# Table of crystals of space group R-3m that contain nickel with their density of states near the Fermi level, formation energy and Fermi velocity

The table lists the density of states near the Fermi level, formation energy and Fermi velocity of 12 crystals of space group R-3m that contain nickel, calculated with PBEsol in GPAW. Unlike the other columns, the mean atomic mass comes from the formula alone, not from the calculations.

| crystal | DOS within 0.2 eV of the Fermi level (states/eV per atom) | formation energy (eV/atom) | mean atomic mass (u) | mean Fermi velocity (×10⁵ m/s) |
|---|---|---|---|---|
| NiPd | 1.57 | 0.073 | 83 | 3.0 |
| Fe3Ni | 1.02 | 0.034 | 57 | 3.0 |
| Ni2SeO | 0.75 | -0.264 | 53 | 3.1 |
| NiPt | 1.48 | -0.038 | 127 | 3.3 |
| NiIr | 1.53 | 0.034 | 125 | 3.5 |
| LaNi2Si | 0.71 | -0.678 | 71 | 4.2 |
| NiGe | 0.66 | -0.152 | 66 | 4.3 |
| ZnNi | 0.73 | -0.155 | 62 | 4.3 |
| CoNiTe2 | 0.87 | 0.017 | 93 | 4.3 |
| MnNiTe2 | 0.51 | 0.015 | 92 | 4.6 |
| Ni2SeS | 0.64 | -0.263 | 57 | 5.0 |
| NiSnTe2 | 0.64 | -0.151 | 108 | 7.3 |

If we average over the 3 crystals that contain tellurium, we obtain a Fermi velocity of 5.4 ×10⁵ m/s. The remaining crystals give 3.7 ×10⁵ m/s. As a rule, the Fermi velocity is lower where the density of states near the Fermi level is higher. Compare NiIr with Fe3Ni: the density of states near the Fermi level is 1.53 states/eV per atom for NiIr and 1.02 states/eV per atom for Fe3Ni, while the Fermi velocity is 3.5 ×10⁵ m/s and 3.0 ×10⁵ m/s. So the crystal with the higher density of states near the Fermi level here has the higher Fermi velocity.